Point defects in crystals that contain selenium: change in volume per atom and maximum gap near the Fermi level

I ran rVV10 calculations in the unnamed code for 14 point defects in crystals that contain selenium. The table gives their change in volume per atom and maximum gap near the Fermi level.

| crystal | crystal structure | defect | change in volume (%) | max. gap near the Fermi level (eV) |
|---|---|---|---|---|
| Ge2SeS | P2_1/m | Sb-doped, cell of 32 atoms | 0.675 | 0.908 |
| GeSe | Pnma | Cu-doped, cell of 32 atoms | -0.302 | 0.771 |
| Ge4TeSeS2 | Pm | 25% N | -3.192 | 0.730 |
| Ge7SnSe8 | Cm | Cl-doped, cell of 32 atoms | -0.622 | 0.728 |
| WSe2 | P6_3/mmc | Al-doped, cell of 24 atoms | 1.508 | 0.636 |
| WMoSe2S2 | Pm | Cl-doped, cell of 24 atoms | -0.257 | 0.603 |
| W4Te3Se5 | Cm | V-doped, cell of 24 atoms | -0.536 | 0.600 |
| ZrSeS | Cm | Al-doped, cell of 36 atoms | -1.364 | 0.538 |
| HfSe2 | CdI2 type | Pt-doped, cell of 27 atoms | -1.021 | 0.519 |
| InSe | R3m | Li-doped, cell of 28 atoms | -1.819 | 0.491 |
| GeSnSe2 | Pmn2_1 | Cl-doped, cell of 32 atoms | -0.599 | 0.486 |
| Bi2Se3 | R-3m | Sr-doped, cell of 35 atoms | 0.252 | 0.434 |
| MoSe2 | P6_3/mmc | Ga-doped, cell of 24 atoms | 2.103 | 0.403 |
| GaInSeS | P-6m2 | Cl-doped, cell of 32 atoms | 0.122 | 0.366 |

There is no clear link between maximum gap near the Fermi level and change in volume per atom among these crystals.